### Table of band gap on the k-point mesh and net spin moment per atom for crystals of three elements

For 16 crystals of three elements, the band gap on the k-point mesh and net spin moment per atom were calculated with r2SCAN using VASP. The values are given below. The structures used were not relaxed with the present method but had been relaxed earlier with PBE+U. Zero stands for any gap under 0.1 eV. No calculation is needed for the mean atomic mass, which is fixed by the formula of each crystal.

| crystal | gap on the k-point mesh (eV) | net moment per atom (μB) | mean atomic mass (u) |
|---|---|---|---|
| CdNiF4 (I4/mcm) | 2.20 | 0.333 | 41 |
| Cr2BeO4 (Pnma) | 2.09 | 0.857 | 25 |
| Fe4Bi2O9 (P2_1/c) | 1.62 | 0.000 | 52 |
| Fe2TeO6 (P4_2/mnm) | 1.46 | 0.000 | 37 |
| V2SiO5 (Cmc2_1) | 1.41 | 0.000 | 26 |
| CrCuF5 (Pnma) | 1.23 | 0.572 | 30 |
| FeAs2F12 (I-42d) | 1.11 | 0.267 | 29 |
| V2Mn2O7 (C2/m) | 0.75 | 0.908 | 29 |
| SrMn4O9 (Pmmn) | 0.24 | 0.857 | 32 |
| V4Co2O13 (C2/m) | 0.00 | 0.000 | 28 |
| NiIrO4 (Cmmm) | 0.00 | 0.245 | 52 |
| V4AuO10 (C2/m) | 0.00 | 0.067 | 37 |
| FeNi5O8 (R-3m) | 0.00 | 0.286 | 34 |
| K3Mn6O13 (C2/m) | 0.00 | 0.864 | 30 |
| Mn2Tc2O7 (I4_1/amd) | 0.00 | 0.000 | 38 |
| FeRh3O6 (Cmmm) | 0.00 | 0.443 | 46 |

When only the 3 crystals that contain fluorine are considered, the mean band gap on the k-point mesh is 1.51 eV. The rest average 0.58 eV. No consistent tendency linking mean atomic mass to band gap on the k-point mesh can be made out from these data.